### Electron affinity and band gap in a set of films with (11-20) faces

For 10 films with (11-20) faces, the table gives the electron affinity and band gap. These values come from calculations with PBEsol, carried out in SIESTA 5.4.2. Before these calculations, the structures had been relaxed with a different method, r2SCAN.

```
crystal           crystal structure             film  electron affinity (eV)  band gap (eV)
SiC(11-20)                 wurtzite  7.7 Å, H-capped                     2.2          2.921
CsLuS2(11-20)                  R-3m            8.1 Å                     1.6          2.405
MgPbSeS(11-20)                P-6m2            7.9 Å                     3.6          1.647
B2PN(11-20)                     R3m            7.2 Å                     4.9          0.170
LuZnCuAs2(11-20)               P3m1            8.1 Å                     3.4          0.618
In3AsP2(11-20)                 P3m1            8.4 Å                     3.8          1.258
Tl3AsSe3(11-20)                 R3m            9.8 Å                     3.3          1.226
Zn4HgTe5(11-20)                 R3m            4.4 Å                     3.1          2.342
GaInP2(11-20)                   R3m            8.0 Å                     3.9          1.329
ScGaN2(11-20)                  P3m1            8.4 Å                     2.3          1.862
```

The band gap and the electron affinity tend to run against each other. Where the band gap is larger, the electron affinity is mostly smaller. The tendency does not always hold. For GaInP2(11-20) the band gap is 1.329 eV, for LuZnCuAs2(11-20) it is 0.618 eV. The electron affinity of GaInP2(11-20) is 3.9 eV, which is larger than the 3.4 eV of LuZnCuAs2(11-20). Another case runs against the tendency. MgPbSeS(11-20) has a larger band gap than Tl3AsSe3(11-20), 1.647 eV compared with 1.226 eV, but its electron affinity of 3.6 eV is larger than the 3.3 eV found for Tl3AsSe3(11-20). The mean band gap is 0.919 eV for the 3 crystals that contain phosphorus and 1.860 eV for all the others. The band gap spans from 0.170 eV for B2PN(11-20) up to 2.921 eV for SiC(11-20).